This table holds calculated surface energy and mean nearest-neighbour distance for 8 films that contain lanthanum. The method is PBEsol, and the program is VASP.

| crystal | crystal structure | film | surface energy (J/m²) | mean nearest-neighbour distance (Å) |
|---|---|---|---|---|
| LaAlO3(11-20) | R-3c | 10.7 Å | 1.421 | 1.9683 |
| LaNiBN(100) | P4/nmm | 5.6 Å | 1.780 | 1.8250 |
| La2CuO4(100) | I4/mmm | 9.9 Å | 1.069 | 2.1351 |
| LaGaSb2(110) | C222_1 | 4.3 Å | 0.877 | 2.7611 |
| LiLaSb2(100) | P4/nmm | 8.7 Å | 1.075 | 2.8395 |
| LaCuGe(11-20) | P6_3/mmc | 8.6 Å | 1.400 | 2.6098 |
| La2Ni2I(11-20) | P-6m2 | 4.1 Å | 0.987 | 2.6412 |
| LaNiSi2(001) | Cmcm | 6.1 Å | 1.553 | 2.5082 |

The surface energy ranges from 0.877 J/m² for LaGaSb2(110) up to 1.780 J/m² for LaNiBN(100). Crystals with a higher surface energy mostly have a smaller mean nearest-neighbour distance.

LiLaSb2(100) and La2Ni2I(11-20) go against this. LiLaSb2(100) has the higher surface energy, 1.075 J/m² to 0.987 J/m², while its mean nearest-neighbour distance of 2.8395 Å is larger than the 2.6412 Å of La2Ni2I(11-20). Averaged over the 3 crystals that contain nickel, the surface energy is 1.440 J/m². Over the remaining ones it is 1.168 J/m².